The following table gathers 16 point defects in crystals that contain silicon. For each of them, the density of states near the Fermi level and change in volume per atom were obtained by calculation with PBE in Quantum ESPRESSO 7.5.

```json
[
  {"crystal": "Si6Ge5C", "crystal structure": "P3m1", "defect": "Sb-doped, cell of 36 atoms", "DOS within 0.4 eV of the Fermi level (states/eV per atom)": 0.110, "change in volume (%)": 1.55},
  {"crystal": "PtIrSiGe", "crystal structure": "Pm", "defect": "12.5% Al", "DOS within 0.4 eV of the Fermi level (states/eV per atom)": 0.212, "change in volume (%)": 0.32},
  {"crystal": "TiNiSi2", "crystal structure": "Pmn2_1", "defect": "25% Hf", "DOS within 0.4 eV of the Fermi level (states/eV per atom)": 0.390, "change in volume (%)": 2.50},
  {"crystal": "Ti2NiPtSi4", "crystal structure": "Pm", "defect": "12.5% Bi", "DOS within 0.4 eV of the Fermi level (states/eV per atom)": 0.635, "change in volume (%)": 6.99},
  {"crystal": "NbSi5Ge3C3", "crystal structure": "P3m1", "defect": "8.33% N", "DOS within 0.4 eV of the Fermi level (states/eV per atom)": 0.308, "change in volume (%)": 0.96},
  {"crystal": "Si4GeC3", "crystal structure": "P-43m", "defect": "N-doped, cell of 32 atoms", "DOS within 0.4 eV of the Fermi level (states/eV per atom)": 0.049, "change in volume (%)": -5.79},
  {"crystal": "TaWSi4", "crystal structure": "C2/m", "defect": "Zr-doped, cell of 36 atoms", "DOS within 0.4 eV of the Fermi level (states/eV per atom)": 0.255, "change in volume (%)": 1.04},
  {"crystal": "Si4Ge3C", "crystal structure": "P-43m", "defect": "25% Al", "DOS within 0.4 eV of the Fermi level (states/eV per atom)": 0.279, "change in volume (%)": 1.56},
  {"crystal": "TiSiGe", "crystal structure": "F222", "defect": "25% Nb", "DOS within 0.4 eV of the Fermi level (states/eV per atom)": 0.313, "change in volume (%)": 0.61},
  {"crystal": "Ti2V2Si7Ge", "crystal structure": "C2", "defect": "7.14% Cu", "DOS within 0.4 eV of the Fermi level (states/eV per atom)": 0.419, "change in volume (%)": 0.46},
  {"crystal": "LaSi", "crystal structure": "Cmcm", "defect": "25% Zr", "DOS within 0.4 eV of the Fermi level (states/eV per atom)": 0.703, "change in volume (%)": -7.24},
  {"crystal": "WSiC2", "crystal structure": "R3m", "defect": "V-doped, cell of 28 atoms", "DOS within 0.4 eV of the Fermi level (states/eV per atom)": 0.404, "change in volume (%)": -0.73},
  {"crystal": "LaPt2Si2", "crystal structure": "P4/nmm", "defect": "25% Pd", "DOS within 0.4 eV of the Fermi level (states/eV per atom)": 0.484, "change in volume (%)": 0.07},
  {"crystal": "Si3C", "crystal structure": "C2/m", "defect": "O-doped, cell of 32 atoms", "DOS within 0.4 eV of the Fermi level (states/eV per atom)": 0.119, "change in volume (%)": -1.02},
  {"crystal": "TiSi", "crystal structure": "Pnma", "defect": "6.25% Sc", "DOS within 0.4 eV of the Fermi level (states/eV per atom)": 0.437, "change in volume (%)": 1.21},
  {"crystal": "CoNi2Si6", "crystal structure": "P-3m1", "defect": "25% Cu", "DOS within 0.4 eV of the Fermi level (states/eV per atom)": 0.245, "change in volume (%)": 2.12}
]
```

The change in volume per atom and the density of states near the Fermi level do not appear to be related in any clear way for these crystals.